**Results for crystals that contain antimony: mean nearest-neighbour distance and density**

Listed below are 9 crystals that contain antimony with their mean nearest-neighbour distance and density, as obtained from LDA calculations in GPAW 26.7.0. The column for the mean atomic mass is derived from the chemical formula of each crystal.

```
crystal,structure,mean atomic mass (u),mean nearest-neighbour distance (Å),density (g/cm³)
Mg6SbAs3,Cm,49.24,2.6472,3.801
Ga2In2SbP3,Amm2,72.97,2.4497,5.014
In4SbP3,I-42m,84.25,2.5532,5.266
Al3InSb4,P-43m,85.35,2.6616,4.813
PdSbS,P2_13,86.75,2.4928,7.570
In6SbAs3N2,P3m1,88.62,2.3858,6.237
SiSb2,Pa-3,90.54,2.7294,6.340
GaIn3Sb3P,Pmm2,101.30,2.5760,5.707
Ba2AgAuSb2,P-6m2,137.17,2.9986,7.773
```

For most crystals in the table, a higher density is accompanied by a higher mean atomic mass. One deviation is found for PdSbS and GaIn3Sb3P. The density is 7.570 g/cm³ for PdSbS and 5.707 g/cm³ for GaIn3Sb3P, while the mean atomic mass is 86.75 u and 101.30 u, so the mean atomic mass of PdSbS is lower despite its higher density.

The lower density of GaIn3Sb3P compared with PdSbS is explained by its volume per atom, 29.474 Å³ against 19.028 Å³, which outweighs its heavier atoms. Of all entries, Ba2AgAuSb2 has the highest density, at 7.773 g/cm³, and Mg6SbAs3 the lowest, at 3.801 g/cm³. LDA usually gives volumes slightly smaller than measured, and so densities slightly too high.